We calculated the shear modulus, elastic constant C11 and transverse speed of sound of 14 crystals of space group P-6m2 that contain molybdenum with MACE-MPA-0, using MACE 0.3.16. The results are shown in the table below.

| crystal | shear modulus (GPa) | C11 (GPa) | transverse speed of sound (km/s) |
|---|---|---|---|
| Mn6CoMo | 46 | 219.1 | 2.29 |
| AlGaMo4C2 | 89 | 293.5 | 3.35 |
| Ni6WMo | 88 | 330.1 | 2.84 |
| Ni4WMo3 | 43 | 336.2 | 1.98 |
| Mo2AsP | 128 | 346.5 | 3.93 |
| NbCo6Mo | 107 | 393.0 | 3.36 |
| HfMoN2 | 125 | 432.1 | 3.32 |
| MnMoN2 | 169 | 480.9 | 4.58 |
| Nb2MoCN2 | 106 | 486.1 | 3.59 |
| VMo2N3 | 170 | 573.4 | 4.56 |
| TiMo3N4 | 178 | 595.3 | 4.66 |
| Nb4MoC2N3 | 141 | 608.8 | 4.18 |
| TaMo3N4 | 181 | 615.5 | 4.14 |
| W3Mo5N8 | 219 | 723.5 | 4.28 |

As a rule, crystals with a higher shear modulus also have a higher transverse speed of sound, though the rule does not hold in every case. TaMo3N4 does not follow this pattern. Its shear modulus of 181 GPa is higher than the 169 GPa of MnMoN2, yet its transverse speed of sound, 4.14 km/s, is lower than that of MnMoN2 (4.58 km/s).

Let us look at one more case that does not follow the pattern. For HfMoN2 the shear modulus is 125 GPa and for Nb2MoCN2 it is 106 GPa, so HfMoN2 has the higher shear modulus. Even so, its transverse speed of sound of 3.32 km/s is lower than the value of 3.59 km/s for Nb2MoCN2. Of all the crystals in the table, TiMo3N4 has the highest transverse speed of sound, at 4.66 km/s, and Ni4WMo3 has the lowest transverse speed of sound, at 1.98 km/s.